Calculated values for point defects in crystals that contain antimony: gap between filled and empty levels, outward shift of the neighbours, defect formation energy and maximum shift of a host atom

Here we turn to 11 point defects in crystals that contain antimony. Their gap between filled and empty levels, outward shift of the neighbours, defect formation energy and maximum shift of a host atom, as listed in the table, come from calculations with PBE+D3(BJ) performed in CP2K 2026.2.

```
crystal     crystal structure                                                                               defect  gap between filled and empty levels (eV)  mean outward shift of neighbours (Å)  defect formation energy (eV)  max. shift of a host atom (Å)
LiSbTe2                  R-3m          Li-on-Sb antisite, −1% biaxial strain in the (0001) plane, cell of 28 atoms                                      0.00                                -0.102                          -0.7                           0.24
GeSb2Te2S2                  –                             S-on-Te antisite (next to 3 Sb), sheet, cell of 28 atoms                                      0.22                                -0.041                          -0.3                           0.05
Ga5SbAs4                   Cm                                    Sb-on-As antisite (site 2 of 4), cell of 30 atoms                                      0.12                                 0.139                           0.5                           0.17
Sb2Te2Se                  R3m                                    Sb-on-Te antisite (3-fold site), cell of 35 atoms                                      0.00                                -0.119                           0.5                           0.13
BiSb3Te5Se                R3m                                    Te-on-Sb antisite (site 2 of 3), cell of 30 atoms                                      0.00                                 0.026                           0.8                           0.14
Sb2S3                    R-3m  S vacancy (3-fold site), −0.5% biaxial strain in the (0001) plane, cell of 34 atoms                                      0.35                                -0.125                           0.9                           0.14
SbSI                     Pnma                                                    I-on-S antisite, cell of 24 atoms                                      0.00                                 0.235                           1.1                           0.41
Sb2SeSI2               P2_1/m                                                         Se vacancy, cell of 23 atoms                                      1.21                                -0.202                           1.4                           0.55
Sb8Se5S7                   Pm                                           Se vacancy (site 3 of 5), cell of 39 atoms                                      0.80                                -0.201                           1.6                           0.53
Sb4Te3Se3                P2/m                                           Sb vacancy (site 1 of 2), cell of 29 atoms                                      0.00                                -0.039                           1.7                           0.38
BiSb3Te4S2                R3m                                           Te vacancy (site 4 of 4), cell of 29 atoms                                      0.14                                -0.178                           1.8                           0.42
```

Where the defect formation energy is higher, the maximum shift of a host atom is usually larger too. A comparison of the Sb-on-Te antisite in Sb2Te2Se with the Li-on-Sb antisite in LiSbTe2 runs the other way. With 0.5 eV against -0.7 eV, the defect formation energy of the Sb-on-Te antisite in Sb2Te2Se is higher, while its maximum shift of a host atom, 0.13 Å against 0.24 Å, is smaller. A further exception is provided by the Sb vacancy in Sb4Te3Se3 and the Se vacancy in Sb2SeSI2. Although the Sb vacancy in Sb4Te3Se3 has the higher defect formation energy (1.7 eV against 1.4 eV), its maximum shift of a host atom is smaller than that of the Se vacancy in Sb2SeSI2 (0.38 Å against 0.55 Å). The defect formation energy ranges from -0.7 eV for the Li-on-Sb antisite in LiSbTe2 to 1.8 eV for the Te vacancy in BiSb3Te4S2. Defect energies in this section are for neutral defects, with atoms exchanged with the pure elements.